## The formation energy, density and mean nearest-neighbour distance of crystals that contain germanium

We calculate the formation energy, density and mean nearest-neighbour distance of 18 crystals that contain germanium with PBEsol, using VASP, and collect the values in the table below. The formula fixes the mean atomic mass, so this column does not depend on the calculations.

| crystal | formation energy (eV/atom) | mean atomic mass (u) | density (g/cm³) | mean nearest-neighbour distance (Å) |
|---|---|---|---|---|
| Si4GePb (Imm2) | 0.2185 | 65.36 | 4.683 | 2.4335 |
| Ag2HgGe (F-43m) | 0.1806 | 122.24 | 10.966 | 2.8863 |
| Ge3Pb (Cmcm) | 0.1716 | 106.27 | 6.444 | 2.5289 |
| CuAg5Ge2 (Pmm2) | 0.0747 | 93.52 | 9.654 | 2.7766 |
| GeSn3 (C2/c) | 0.0483 | 107.19 | 7.182 | 2.8543 |
| Hf6GeSnC6 (R3m) | -0.0722 | 95.31 | 9.452 | 2.1714 |
| Co2Ag2SiGe3 (Pm) | -0.1038 | 72.45 | 8.121 | 2.3779 |
| Ga4GeSb2Te (I-42m) | -0.1347 | 90.33 | 5.468 | 2.5303 |
| VCo4Ge (Pmc2_1) | -0.2171 | 59.88 | 9.138 | 2.3664 |
| Ge5Se4O (I4/mmm) | -0.2489 | 69.50 | 5.756 | 2.5007 |
| Ge2Sn2TeSe3 (P4/mmm) | -0.2520 | 93.40 | 6.161 | 2.9224 |
| GePb2Te2S (P3m1) | -0.2958 | 129.05 | 7.589 | 2.9575 |
| Ga2GeS (I-42d) | -0.3026 | 61.03 | 4.628 | 2.4166 |
| Si2Ge3SnN8 (R-3m) | -0.3044 | 36.06 | 5.977 | 1.8744 |
| GaNi9Ge2 (P-3m1) | -0.3405 | 61.93 | 9.379 | 2.4877 |
| LaNbGe3 (P6_3/mmc) | -0.6722 | 89.94 | 7.394 | 2.6913 |
| CaGeBO (P4/nmm) | -1.1121 | 34.88 | 4.169 | 1.8404 |
| TiGeN2O (P2_1) | -1.2598 | 32.90 | 3.555 | 1.8023 |

In most cases, a crystal with a larger mean nearest-neighbour distance also has a higher mean atomic mass. Compared with Hf6GeSnC6, Ge5Se4O has a larger mean nearest-neighbour distance, 2.5007 Å against 2.1714 Å, but a mean atomic mass that is lower, 69.50 u against 95.31 u. The mean nearest-neighbour distance ranges from 1.8023 Å for TiGeN2O to 2.9575 Å for GePb2Te2S.